# Table of maximum gap near the Fermi level and defect formation energy for point defects in crystals that contain carbon

The following table reports calculated maximum gap near the Fermi level and defect formation energy for 8 point defects in crystals that contain carbon. The calculations were made with PBEsol, and Quantum ESPRESSO 7.5 was used throughout.

| crystal | crystal structure | defect | max. gap near the Fermi level (eV) | defect formation energy (eV) |
|---|---|---|---|---|
| ZnCO3 | R-3c | C interstitial, cell of 41 atoms | 1.873 | 4.8 |
| Si5SnC6 | Cm | Si vacancy (site 3 of 5), cell of 23 atoms | 2.075 | 6.8 |
| TiSi4C5 | R3m | Ti-on-Si antisite (site 2 of 4), cell of 40 atoms | 1.137 | 1.2 |
| CaH2CClO3 | C2/m | Cl-on-Ca antisite, cell of 32 atoms | 1.558 | 10.2 |
| Ga2CS | Cm | S-on-C antisite, +3.6% biaxial strain in the (10-10) plane, cell of 32 atoms | 0.844 | -1.0 |
| MgCO3 | R-3c | C interstitial, cell of 31 atoms | 2.049 | 5.7 |
| SiC | wurtzite | Si-on-C antisite, −0.75% biaxial strain in the (0001) plane, cell of 36 atoms | 1.297 | 5.0 |
| NiCO3 | R-3c | O interstitial, cell of 41 atoms | 0.320 | 3.4 |

In general, a larger maximum gap near the Fermi level is accompanied by a higher defect formation energy, though the relation is not strict. The tendency does not hold for the C interstitial in MgCO3 and the Cl-on-Ca antisite in CaH2CClO3. With a maximum gap near the Fermi level of 2.049 eV, the C interstitial in MgCO3 lies above the Cl-on-Ca antisite in CaH2CClO3 at 1.558 eV, yet the defect formation energy of the C interstitial in MgCO3 is lower, with 5.7 eV against 10.2 eV. At the upper end of the range in maximum gap near the Fermi level stands the Si vacancy in Si5SnC6, with 2.075 eV. At the lower end stands the O interstitial in NiCO3, with 0.320 eV. Each defect is taken to be neutral. In computing its energy, atoms are exchanged with the pure elements.